## Transverse speed of sound and Poisson's ratio of crystals that contain arsenic

Using GPAW 26.7.0 with r2SCAN, transverse speed of sound and Poisson's ratio were calculated for 14 crystals that contain arsenic. The table gives the results.

```
crystal                transverse speed of sound (km/s)  Poisson's ratio
Mg4AsBr3Cl2 (P-62m)                               2.008             0.34
Rh2As (antifluorite)                              2.671             0.34
NaCuAs (P6_3/mmc)                                 2.213             0.30
In2CdSnAs4 (I-42m)                                2.220             0.29
In3AsP2 (Imm2)                                    2.556             0.29
GaIn2Sb2As (Imm2)                                 2.223             0.27
ZnSnAs2 (I-42d)                                   2.569             0.26
Al3GaSbAs3 (R3m)                                  3.134             0.25
Ga5BAs6 (P3m1)                                    3.079             0.24
AlGa5As6 (P3m1)                                   3.064             0.24
NbAs2 (I4/mmm)                                    3.416             0.23
KMnAs (P4/nmm)                                    2.348             0.22
RuAs2 (Pnnm)                                      3.796             0.21
LiMgAs (half-Heusler)                             3.682             0.18
```

A higher Poisson's ratio tends to come with a lower transverse speed of sound in this set. Rh2As and GaIn2Sb2As go against this: Rh2As has the higher Poisson's ratio (0.34 against 0.27), yet its transverse speed of sound is higher, 2.671 km/s against 2.223 km/s. Some of these crystals exist only on paper. Calculations like these cannot say which ones can be made.